Crystals of space group C2/m: band gap and lattice parameter c

The following 6 crystals of space group C2/m are listed with their band gap and lattice parameter c, as calculated with N12 in the program VASP.

| crystal | band gap (eV) | c (Å) |
|---|---|---|
| Ca3V2O8 | 3.333 | 6.731 |
| Ca3Nb2O8 | 4.405 | 6.617 |
| KTlO | 1.214 | 6.299 |
| Zr6C5 | 0.000 | 5.703 |
| Ta6C5 | 0.000 | 5.381 |
| Ti6C5 | 0.000 | 5.235 |

- The lattice parameter c ranges from 5.235 Å for Ti6C5 to 6.731 Å for Ca3V2O8.
- The band gap generally follows the lattice parameter c. A larger lattice parameter c usually comes with a larger band gap, though not in every case.
- Ca3V2O8 and Ca3Nb2O8 go against this tendency. The lattice parameter c of Ca3V2O8 is larger (6.731 Å against 6.617 Å), while its band gap is smaller: 3.333 eV against 4.405 eV.
- The 3 crystals that contain oxygen have a mean lattice parameter c of 6.549 Å, compared with 5.440 Å for the others.